Calculated ionisation energy and minimum direct gap across films with (10-10) faces

Calculations with PBE0@PBE in GPAW 26.7.0 supply the ionisation energy and minimum direct gap of 14 films with (10-10) faces, which the following table sets side by side. A prior relaxation with PBE fixes the crystal structures used here.

| crystal | crystal structure | film | ionisation energy (eV) | minimum direct gap (eV) |
|---|---|---|---|---|
| Cd3Te2S(10-10) | – | 12 Å, S at the surface | 6.4 | 2.313 |
| SiGe(10-10) | wurtzite | 6.8 Å, H-capped | 5.3 | 2.337 |
| CdTe(10-10) | wurtzite | 16.1 Å | 6.1 | 2.385 |
| Al2GaB3P3N3(10-10) | P31m | 9.6 Å | 5.9 | 3.047 |
| GaN(10-10) | wurtzite | 8.4 Å | 6.9 | 3.343 |
| ZnO(10-10) | wurtzite | 8.5 Å | 7.8 | 3.353 |
| AlP(10-10) | wurtzite | 16.8 Å | 6.5 | 3.362 |
| ZnS(10-10) | wurtzite | 6.7 Å | 7.2 | 4.207 |
| SiC(10-10) | P6_3mc | 10.7 Å, H-capped | 6.0 | 4.218 |
| MgTe(10-10) | P6_3mc | 4.0 Å | 6.7 | 4.315 |
| AlN(10-10) | wurtzite | 13.5 Å | 7.0 | 4.743 |
| Al5GaN6(10-10) | P31m | 14.1 Å | 7.2 | 4.870 |
| BN(10-10) | wurtzite | 13.3 Å | 7.7 | 6.981 |
| Ca2PbF6(10-10) | P-3m1 | 7.0 Å | 8.5 | 7.178 |

Crystals with a larger minimum direct gap mostly have a higher ionisation energy as well. With a minimum direct gap of 4.218 eV, SiC(10-10) outranks GaN(10-10) at 3.343 eV. Its ionisation energy, however, comes out lower: 6.0 eV for SiC(10-10) against 6.9 eV for GaN(10-10).